### Values of band gap on the k-point mesh, formation energy and net spin moment per atom for a set of crystals that contain nickel

For 9 crystals that contain nickel, I calculated the band gap on the k-point mesh, formation energy and net spin moment per atom with PBE+U in VASP, and the results are in the table below. Gaps under 0.1 eV are given as zero.

```
crystal      structure  gap on the k-point mesh (eV)  formation energy (eV/atom)  net moment per atom (μB)
Ca3TaNiO7         I4mm                          0.00                       -2.86                     0.083
Gd3Al2Ni6        Im-3m                          0.00                       -0.51                     2.028
Cr2Ni2O7          C2/m                          0.00                       -1.54                     0.545
Y2Ga2Ni2O9        Pbam                          0.16                       -2.32                     0.133
LiNiPtF6        P4_2nm                          0.42                       -2.13                     0.111
VMnNiO4           Cmcm                          1.15                       -1.82                     0.571
SrNiSe2O6         C2/c                          2.60                       -1.76                     0.200
Rb2Ni2Si2O7      P-31m                          4.27                       -2.27                     0.000
CsNiBF6           Imma                          5.45                       -2.60                     0.000
```

There is a tendency for a higher formation energy to come with a larger net spin moment per atom. Compare Rb2Ni2Si2O7 with Ca3TaNiO7. The formation energy of Rb2Ni2Si2O7 is higher (-2.27 eV/atom against -2.86 eV/atom), and still its net spin moment per atom of 0.000 μB is smaller than that of Ca3TaNiO7, which is 0.083 μB.